Computed minimum direct gaps of selected crystals of space group Cm

For 6 crystals of space group Cm, the minimum direct gaps were calculated with LDA using VASP. The results are given in the table. The structures used in these calculations had previously been relaxed with PBE+D3(BJ). The mean atomic mass is not a calculated result but follows directly from the chemical formula.

| crystal | mean atomic mass (u) | minimum direct gap (eV) |
|---|---|---|
| Al2SeS | 41.2 | 1.5 |
| Mo2SeS3 | 61.2 | 1.4 |
| MoSeS | 69.0 | 1.3 |
| Mo3TeSe4S | 84.8 | 1.1 |
| Ga2SeS | 62.6 | 0.9 |
| In2SeS | 85.2 | 0.3 |

Of the crystals in the table, Al2SeS has the largest minimum direct gap (1.5 eV) and In2SeS the smallest minimum direct gap (0.3 eV). With some exceptions, the crystals with a larger minimum direct gap are those with a lower mean atomic mass. Compared with Ga2SeS, MoSeS has a larger minimum direct gap (1.3 eV against 0.9 eV) and nevertheless a higher mean atomic mass (69.0 u against 62.6 u). Along Al2SeS 1.5 eV, Ga2SeS 0.9 eV, In2SeS 0.3 eV, where only one element changes, going down its group, the minimum direct gap decreases monotonically.